Calculated surface energy and mean nearest-neighbour distance of films with (10-11) faces that contain oxygen

The values in the table were not taken from experiment but calculated with SevenNet-0 in SevenNet 0.13.0: they gave the surface energy and mean nearest-neighbour distance of 9 films with (10-11) faces that contain oxygen.

```
crystal,crystal structure,film,surface energy (J/m²),mean nearest-neighbour distance (Å)
TiO2(10-11),P6_222,3.9 Å,0.55,1.88
In2O3(10-11),R-3c,6.9 Å,0.75,2.13
La2O3(10-11),P-3m1,8.9 Å,0.82,2.31
ZrGe2O6(10-11),P-31m,12.4 Å,0.96,1.89
Al2O3(10-11),R-3c,6.0 Å,1.09,1.82
Gd2SeO2(10-11),P-3m1,9.0 Å,1.16,2.35
CaSnO3(10-11),R-3,9.1 Å,1.22,2.08
Sc2O3(10-11),P-3m1,10.3 Å,1.45,2.00
MgSiO3(10-11),R-3,7.9 Å,1.58,1.78
```

Knowing the surface energy of a crystal in this set did not tell us much about its mean nearest-neighbour distance. In this set, the surface energy ranged from 0.55 J/m² for TiO2(10-11) to 1.58 J/m² for MgSiO3(10-11).